Listed here are the volume per atom and density of 10 crystals of space group R-3m. All values were obtained from r2SCAN calculations run in the unnamed plane-wave code.

| crystal | volume per atom (Å³) | density (g/cm³) |
|---|---|---|
| Al2CoB6 | 8.242 | 3.98 |
| GeB4 | 9.700 | 3.97 |
| Ta2Nb3N5 | 10.697 | 11.03 |
| Mg4Cd3O7 | 10.904 | 5.94 |
| ZnCdO2 | 11.311 | 7.70 |
| Hf3Ge3N8 | 11.704 | 8.77 |
| Fe4Ni | 11.828 | 7.92 |
| GeSnN2 | 12.943 | 7.04 |
| Li2Mg4CoAu | 16.509 | 4.61 |
| LaSiO | 20.233 | 5.01 |

In this set of crystals, volume per atom and density do not appear to be related in any clear way. The density follows from the mean atomic mass (in u) divided by the volume per atom (in Å³), multiplied by 1.6605 to convert to g/cm³. The largest volume per atom in the table is found for LaSiO (20.233 Å³), and the smallest volume per atom for Al2CoB6 (8.242 Å³).